# Computed minimum optical phonon frequency and density of states near the Fermi level for crystals of space group I4/mmm

What the table holds is the minimum optical phonon frequency and density of states near the Fermi level of 10 crystals of space group I4/mmm, and every value comes from a PBE calculation run in the unnamed plane-wave code.

```
crystal	min. optical phonon at Γ (cm⁻¹)	DOS within 0.2 eV of the Fermi level (states/eV per atom)
YAg2	99.1	0.43
Cr2Tl	113.6	0.97
YScSn	74.8	1.30
FePt2	83.7	0.70
CePd2P2	77.1	1.21
YScGe	94.6	1.25
Ge2BC2	-302.1	0.16
YScPb	56.8	1.33
Pt2BC2	-321.4	0.41
LaB2	138.0	0.56
```

Of all the crystals here, LaB2 gives the highest minimum optical phonon frequency, 138.0 cm⁻¹, and Pt2BC2 the lowest minimum optical phonon frequency, -321.4 cm⁻¹. Here the minimum optical phonon frequency doesn't say much about the density of states near the Fermi level, and the two don't line up in any clear way. Averaging the minimum optical phonon frequency over the 3 crystals that contain boron gives -161.8 cm⁻¹. Over the others it gives 85.7 cm⁻¹. Here is a group trend. Moving one element down its column of the periodic table, the minimum optical phonon frequency drops each time: YScGe 94.6 cm⁻¹, YScSn 74.8 cm⁻¹, YScPb 56.8 cm⁻¹.

Quick point about the phonon table. Negative entries stand for imaginary frequencies, so any row with one belongs to a structure that isn't stable in this arrangement.